This table covers 6 aluminium-doped crystals that contain iron. It shows the density of states near the Fermi level and distance to the site's neighbours of each. The values were computed with PBE, using VASP 6.6.1.

| crystal | crystal structure | defect | DOS within 0.4 eV of the Fermi level (states/eV per atom) | mean distance to neighbours (Å) |
|---|---|---|---|---|
| FeCoSi4 | R-3m | Al-doped, cell of 24 atoms | 0.43 | 2.5213 |
| Fe2SiO4 | spinel | Al-doped, cell of 28 atoms | 0.36 | 1.7962 |
| FeCoNi | I4mm | Al-doped, cell of 27 atoms | 1.07 | 2.5461 |
| Fe | I4/mmm | Al-doped, cell of 32 atoms | 1.26 | 2.5376 |
| FeSn | P6/mmm | Al-doped, cell of 36 atoms | 0.73 | 2.5716 |
| FeNiB2 | Amm2 | Al-doped, cell of 24 atoms | 0.48 | 2.2379 |

The distance to the site's neighbours mostly grows with the density of states near the Fermi level. A few crystals may break this pattern. An exception: Al-doped Fe has a density of states near the Fermi level of 1.26 states/eV per atom, above the 0.73 states/eV per atom of Al-doped FeSn. Its distance to the site's neighbours, 2.5376 Å, is smaller than the 2.5716 Å of Al-doped FeSn.